Below we give the formation energy and volume per atom for 13 crystals of space group P-6m2, as calculated with r2SCAN in the unnamed code. The mean atomic mass column reflects the composition only and is not a result of the calculations.

| crystal | mean atomic mass (u) | formation energy (eV/atom) | volume per atom (Å³) |
|---|---|---|---|
| ScAlSi | 33.34 | -0.50 | 17.76 |
| ZnIn2SiO6 | 41.91 | -1.88 | 11.55 |
| SrAlSi | 47.56 | -0.47 | 24.94 |
| Ca3NbAs2C | 53.57 | -0.49 | 22.99 |
| Zr3HfNb4N8 | 58.49 | -1.56 | 11.25 |
| MgZn7 | 60.25 | 0.00 | 14.85 |
| Sr4Al3GaGe4 | 65.97 | -0.58 | 25.32 |
| Ni2AsBr | 68.05 | -0.14 | 16.39 |
| Ti12In2TlSn | 70.45 | -0.19 | 17.96 |
| ZrPd6Si3Ge3 | 79.38 | -0.36 | 15.78 |
| TaW2Mo2C5 | 80.06 | -0.24 | 10.58 |
| Cs3Ag3Bi2 | 142.54 | 0.15 | 41.69 |
| CuIr3 | 160.05 | 0.11 | 13.73 |

The table spans volume per atom values between 10.58 Å³, for TaW2Mo2C5, and 41.69 Å³, for Cs3Ag3Bi2. We find no clear trend linking the formation energy to the volume per atom across these crystals.